**Calculated band gaps for crystals of space group P-6m2**

We use the unnamed code to calculate, with r2SCAN, the band gaps of 11 crystals of space group P-6m2. The table collects the results. The formula gives the mean atomic mass directly, independent of the calculations.

```
crystal  mean atomic mass (u)  band gap (eV)
Ni7Ge4                   63.8            0.0
Sc7W                     62.3            0.0
WC                       97.9            0.0
Mn3Sb2                   81.7            0.0
Ti3Al                    42.6            0.0
BAs                      42.9            0.8
MoTe2                   117.0            1.1
WSe2                    113.9            1.5
GaSe                     74.3            1.6
MoS2                     53.4            1.7
BN                       12.4            5.0
```

We see no clear link between the mean atomic mass and the band gap here.